**On the minimum direct gap and effective electron mass of single layers**

The following table gathers calculated minimum direct gap and effective electron mass for 7 single layers. The calculations were performed in VASP at the r2SCAN+D4 level. All structures had been relaxed beforehand at the r2SCAN+D3(BJ) level.

| crystal | minimum direct gap (eV) | electron mass (mₑ) |
|---|---|---|
| Ga4Se3S | 2.6 | 0.28 |
| Bi3SbTe6 | 1.3 | 0.11 |
| Cd3Br4Cl2 | 4.2 | 0.41 |
| CdI2 | 3.1 | 0.47 |
| GaIn3Se3S | 2.0 | 0.23 |
| BiSbTeSe2 | 1.3 | 0.11 |
| CdCl2 | 4.7 | 0.47 |

The effective electron mass and the minimum direct gap broadly rise together: where the one is larger, the other is usually larger as well. Compare CdI2 with Cd3Br4Cl2: the effective electron mass is larger for CdI2 (0.47 mₑ, against 0.41 mₑ), whereas the minimum direct gap is smaller (3.1 eV, against 4.2 eV). For the other crystals the mean effective electron mass is 0.18 mₑ, while for the 3 that contain cadmium it is 0.45 mₑ.